### Films with (010) faces: density of states near the Fermi level and work function

Computed with rev-vdW-DF2 (CP2K): density of states near the Fermi level and work function for 13 films with (010) faces. The structures were relaxed with PBEsol beforehand.

```
crystal         crystal structure   film  DOS within 0.2 eV of the Fermi level (states/eV per atom)  work function (eV)
PtTeSe(010)                    Cm  3.9 Å                                                      0.358               4.567
HfTiN(010)                   Cmmm  7.5 Å                                                      0.917               3.678
Hf2W2N5(010)                 C2/m  6.4 Å                                                      0.337               3.213
TiSiGe(010)                  Fdd2  8.6 Å                                                      0.890               4.190
WMo2(010)                    Fmmm  4.4 Å                                                      1.058               4.672
NbWSi2Ge2(010)                 Cm  8.2 Å                                                      0.601               4.786
Al3Ni(010)                   C2/m  4.2 Å                                                      0.474               4.686
HfTiRuN3(010)                Imm2  4.1 Å                                                      0.721               3.970
PdSi(010)                    Pnma  3.5 Å                                                      0.501               4.681
TaNb2C3(010)                 Immm  6.7 Å                                                      0.410               3.941
NbTe2(010)                   C2/m  3.6 Å                                                      0.893               5.011
HfSi(010)                    Pnma  5.6 Å                                                      0.359               4.055
CuAg2Sn(010)               P2_1/m  6.9 Å                                                      0.325               4.609
```

I see no consistent link between the density of states near the Fermi level and the work function in these data. Split the table: the 3 crystals that contain titanium average 0.843 states/eV per atom in density of states near the Fermi level, the others 0.532 states/eV per atom.